**Point defects in crystals that contain titanium: calculated change in volume per atom and distance to the site's neighbours**

The table lists the change in volume per atom and distance to the site's neighbours of 16 point defects in crystals that contain titanium, calculated with MACE-MPA-0+D3(BJ) in MACE.

```
crystal    crystal structure                                              defect  change in volume (%)  mean distance to neighbours (Å)
Mg2TiSiO6                 R3                           B-doped, cell of 40 atoms                   2.2                            2.129
PbTiO3                  P4mm                          Sb-doped, cell of 40 atoms                   0.0                            2.538
Ti2SnS6                P-3m1                                            4.17% Bi                   1.8                            2.986
Sr2TiO4               I4/mmm                          Se-doped, cell of 35 atoms                   5.8                            2.390
TiS3                  P2_1/m  16.7% Cl, +0.75% biaxial strain in the (001) plane                   4.4                            2.440
BaTiO3                  Amm2                                              25% Ni                  -1.1                            2.074
TiGeC2                P6_3mc                          In-doped, cell of 32 atoms                   1.7                            2.217
TiSi5C6                 P3m1                          Sb-doped, cell of 48 atoms                   0.8                            2.122
TiSn2SeS5               P3m1                           P-doped, cell of 36 atoms                  -2.1                            2.529
ZrHf2TiO8               Pmm2                                             6.25% N                   0.3                            2.032
KLaTi2O6              P4/mmm                                            8.33% Cl                   5.3                            2.356
Sr3Ti2O7              I4/mmm                          Ca-doped, cell of 24 atoms                  -0.9                            2.741
Ba2HfTiO6               P4mm                           N-doped, cell of 30 atoms                   0.2                            2.054
TiSnS4                  P3m1                          Ta-doped, cell of 24 atoms                   0.3                            2.473
Hf2TiVO8                  Pm                          Ta-doped, cell of 24 atoms                  -0.5                            1.950
TiBrN                   Pmmn                                               25% S                  -2.2                            2.331
```

Of the crystals listed, Ti2SnS6 with 4.17% Bi has the largest distance to the site's neighbours (2.986 Å) and Ta-doped Hf2TiVO8 the smallest (1.950 Å). A plot of the distance to the site's neighbours against the change in volume per atom would show no clear trend for this set. Averaged over the 3 crystals that contain tin, the distance to the site's neighbours is 2.663 Å, compared with 2.260 Å for the rest.